**Current results on mean nearest-neighbour distance and surface energy for films that contain tungsten**

In this round I calculated mean nearest-neighbour distance and surface energy for 10 films that contain tungsten using LAMMPS with EAM, and I list the values here.

```
crystal      crystal structure    film  mean nearest-neighbour distance (Å)  surface energy (J/m²)
TaW2Mo(001)               C2/c   6.8 Å                                2.729                    2.3
ReW3(0001)                R-3m   3.6 Å                                2.583                    3.1
ReW4(100)                 C2/m  12.9 Å                                2.671                    2.9
TaW5(100)                 P2/m  10.9 Å                                2.690                    3.2
TiW2(001)                 Fmmm  13.3 Å                                2.747                    2.8
W4Mo(0001)                R-3m   9.1 Å                                2.675                    3.3
TaWMo2(010)               Cmm2   6.8 Å                                2.731                    2.2
W3Mo(010)                 Immm   8.9 Å                                2.717                    2.5
TaW3(0001)                R-3m   3.7 Å                                2.598                    3.1
WMo2(010)                 Cmmm   6.7 Å                                2.708                    2.5
```

The mean nearest-neighbour distance ranges from 2.583 Å for ReW3(0001) to 2.747 Å for TiW2(001). As far as I can see, the surface energy tends to run against the mean nearest-neighbour distance: where the mean nearest-neighbour distance is larger, the surface energy is usually lower. I note an exception in W4Mo(0001) compared with ReW3(0001): its mean nearest-neighbour distance is larger (2.675 Å versus 2.583 Å), while its surface energy is higher (3.3 J/m² versus 3.1 J/m²).